Net spin moment per atom, formation energy and degree of spin polarisation near the Fermi level for a set of crystals of space group P3m1 that contain ruthenium

Calculated net spin moment per atom, formation energy and degree of spin polarisation near the Fermi level are given for 7 crystals of space group P3m1 that contain ruthenium. The calculations used PBEsol and were run in GPAW 26.7.0.

\begin{tabular}{lrrr}
\hline
crystal & net moment per atom (μB) & formation energy (eV/atom) & degree of spin polarisation (\%) \\
\hline
MnCoRu2Ge2 & 0.67 & -0.2253 & 73.0 \\
Co5Ru3 & 0.82 & 0.1182 & 12.8 \\
Co2RhRu & 0.75 & 0.0902 & 7.2 \\
NbCo3Ru2 & 0.52 & 0.1828 & 6.5 \\
TaCo3Ru2 & 0.51 & 0.1956 & 4.6 \\
Co3Ru2Mo & 0.52 & 0.1651 & 3.9 \\
Co3Ru2W & 0.52 & 0.1906 & 1.9 \\
\hline
\end{tabular}

In general, the net spin moment per atom is smaller where the formation energy is higher. The relation is a tendency, not a rule. A counterexample is Co5Ru3 against MnCoRu2Ge2: its formation energy is higher (0.1182 eV/atom against -0.2253 eV/atom), but its net spin moment per atom of 0.82 μB is larger than the 0.67 μB of MnCoRu2Ge2. The highest formation energy in the table belongs to TaCo3Ru2 (0.1956 eV/atom), the lowest to MnCoRu2Ge2 (-0.2253 eV/atom).